Computed density of states near the Fermi level and defect formation energy in a set of point defects in crystals that contain phosphorus

The table below lists density of states near the Fermi level and defect formation energy for 14 point defects in crystals that contain phosphorus, calculated with r2SCAN in VASP.

| crystal | crystal structure | defect | DOS within 0.4 eV of the Fermi level (states/eV per atom) | defect formation energy (eV) |
|---|---|---|---|---|
| HfP | P6_3/mmc | P-on-Hf antisite, cell of 32 atoms | 0.28 | 7.02 |
| SrPd2AsP | I4mm | As-on-P antisite, cell of 25 atoms | 0.40 | 0.06 |
| Al3InSbAs2P | Amm2 | In-on-Al antisite (next to 2 As, 2 P and 2 Sb), cell of 32 atoms | 0.34 | 0.64 |
| TaNbAsP | Cm | P-on-As antisite (next to 2 Nb and 4 Ta), cell of 24 atoms | 0.20 | −0.67 |
| TaWMoP3 | P3m1 | W-on-Ta antisite, cell of 24 atoms | 0.40 | 1.06 |
| ThAgPO | P4/nmm | F interstitial, cell of 33 atoms | 0.21 | −1.50 |
| TaNb3AsP3 | Pmm2 | Nb vacancy (next to 4 As and 2 P), cell of 31 atoms | 0.39 | 3.94 |
| Nb4AsP3 | Pmm2 | P vacancy (site 3 of 3), cell of 31 atoms | 0.34 | 4.39 |
| AlGa2Sb2P | P3m1 | Al-on-Sb antisite (next to 1 Al and 3 Ga), cell of 24 atoms | 0.18 | 1.84 |
| AlP | NiAs type | P vacancy, cell of 47 atoms | 0.11 | 2.12 |
| WP2 | C2/m | W interstitial, cell of 37 atoms | 0.35 | 5.37 |
| NbPS | Immm | S-on-P antisite, cell of 30 atoms | 0.47 | 0.36 |
| Al3In3Sb2AsP3 | Pmm2 | In-on-Al antisite (next to 3 P and 1 Sb), cell of 48 atoms | 0.02 | 0.41 |
| TaWMo2P4 | Amm2 | Mo vacancy (site 2 of 2), cell of 23 atoms | 0.33 | 2.28 |

The values of the defect formation energy and of the density of states near the Fermi level appear unrelated in this table. The density of states near the Fermi level ranges from 0.02 states/eV per atom for the In-on-Al antisite in Al3In3Sb2AsP3 to 0.47 states/eV per atom for the S-on-P antisite in NbPS. Of the crystals listed, 4 contain aluminium. Their mean density of states near the Fermi level is 0.16 states/eV per atom, while that of the others is 0.34 states/eV per atom.

All defects are taken as neutral. Their energies are given for exchange of atoms with the pure elements.